For 17 crystals of space group P4/mmm, the density, mean nearest-neighbour distance and bulk modulus given below were obtained from PBEsol calculations performed with Quantum ESPRESSO 7.5. Only the mean atomic mass is taken directly from the formula rather than from the calculations.

| crystal | mean atomic mass (u) | density (g/cm³) | mean nearest-neighbour distance (Å) | bulk modulus (GPa) |
|---|---|---|---|---|
| K2HF | 25 | 2.1 | 2.69 | 24 |
| TiNbN2 | 42 | 7.0 | 2.14 | 319 |
| SrFeO2 | 44 | 5.7 | 2.09 | 114 |
| SrCaPCl | 49 | 3.1 | 2.85 | 44 |
| Al2CoRu | 53 | 7.2 | 2.52 | 206 |
| Ti2GaCu | 57 | 6.6 | 2.68 | 139 |
| KLaHf2O6 | 63 | 7.7 | 2.20 | 182 |
| K2CuBr4 | 66 | 3.4 | 2.67 | 13 |
| BaPbF4 | 70 | 6.4 | 2.59 | 69 |
| RbKBr2 | 71 | 3.1 | 3.35 | 15 |
| TiAl2Pt | 74 | 8.2 | 2.68 | 151 |
| KAgBr2 | 77 | 4.6 | 3.02 | 28 |
| LaSc | 92 | 5.3 | 3.38 | 39 |
| ZrHfGe2 | 104 | 8.8 | 2.69 | 123 |
| SnPbTe2 | 145 | 7.5 | 3.18 | 47 |
| PtRh | 149 | 17.4 | 2.72 | 296 |
| LaSnPb2 | 168 | 9.9 | 3.42 | 58 |

Crystals with a larger mean nearest-neighbour distance tend to have a higher mean atomic mass as well. Not all crystals follow this pattern. The mean nearest-neighbour distance is larger for K2HF (2.69 Å) than for KLaHf2O6 (2.20 Å), whereas the mean atomic mass of K2HF (25 u) is lower than that of KLaHf2O6 (63 u). For Ti2GaCu and PtRh, the mean nearest-neighbour distance is almost equal (2.68 Å and 2.72 Å), but the mean atomic mass is 57 u and 149 u, respectively. The mean nearest-neighbour distance is largest for LaSnPb2 (3.42 Å) and smallest for SrFeO2 (2.09 Å).